This table gives substitution energy and change in volume per atom for 7 point defects in crystals that contain nitrogen. They were computed in MACE at the MACE-MPA-0 level.

```
crystal	crystal structure	defect	substitution energy (eV)	change in volume (%)
AcN	wurtzite	O-doped, cell of 48 atoms	-3.8	-1.29
ZrTaCN	P4/mmm	O-doped, cell of 32 atoms	-1.5	0.15
YSc2Al2N5	R3m	Zr-doped, cell of 40 atoms	-0.1	0.36
Al2GaBP3N	Amm2	O-doped, cell of 32 atoms	-2.7	0.65
ZrTiN2	P4/mmm	B-doped, cell of 32 atoms	2.1	0.71
GeN2	Pa-3	C-doped, cell of 24 atoms	0.6	0.99
ZrN	NiAs type	S-doped, cell of 36 atoms	1.1	2.51
```

The largest change in volume per atom in the table belongs to S-doped ZrN, at 2.51 %, and the smallest to O-doped AcN, at -1.29 %. Across the table, the change in volume per atom tends to be larger in crystals whose substitution energy is higher. O-doped ZrTaCN departs from this pattern relative to O-doped Al2GaBP3N. Its substitution energy is higher, -1.5 eV against -2.7 eV, while its change in volume per atom is smaller, 0.15 % against 0.65 %. Averaged over the 3 crystals that contain zirconium, the change in volume per atom is 1.12 %. For the rest it is 0.18 %. The defects are in the neutral charge state, and their energies are given for exchange of atoms with the pure elements.